# Crystals of space group Pm-3n and their density, shortest interatomic distance and volume per atom

For 13 crystals of space group Pm-3n, we calculated the density, shortest interatomic distance and volume per atom with PBEsol, running the unnamed code. Here is what came out. The mean atomic mass is not a calculated result. It follows directly from the formula.

| crystal | density (g/cm³) | shortest distance (Å) | volume per atom (Å³) | mean atomic mass (u) |
|---|---|---|---|---|
| Ta3Sn | 15.09 | 2.63 | 18.20 | 165 |
| V3Au | 10.45 | 2.40 | 13.90 | 87 |
| InP | 3.83 | 2.56 | 31.64 | 73 |
| Ge | 6.40 | 2.66 | 18.85 | 73 |
| GaAs | 4.23 | 2.47 | 28.37 | 72 |
| SrPd3O4 | 8.00 | 2.05 | 12.22 | 59 |
| V3Ge | 7.19 | 2.35 | 13.02 | 56 |
| NaCl3 | 2.73 | 2.70 | 19.65 | 32 |
| SrB3C3 | 4.56 | 1.71 | 8.11 | 22 |
| AlN | 2.68 | 1.89 | 12.72 | 20 |
| MgO | 2.30 | 1.98 | 14.56 | 20 |
| SiC | 2.64 | 1.89 | 12.63 | 20 |
| C | 2.87 | 1.91 | 6.96 | 12 |

None of the other crystals reaches the shortest interatomic distance of NaCl3, which is 2.70 Å, and none goes below that of SrB3C3, which is 1.71 Å. On the whole, the volume per atom follows the shortest interatomic distance upward, although some crystals may not fit the trend. Ta3Sn and GaAs go against this. The shortest interatomic distance of Ta3Sn is larger (2.63 Å versus 2.47 Å), but its volume per atom, 18.20 Å³, is smaller than the 28.37 Å³ of GaAs. The mean shortest interatomic distance is 1.84 Å among the 3 crystals that contain carbon and 2.37 Å among those that don't.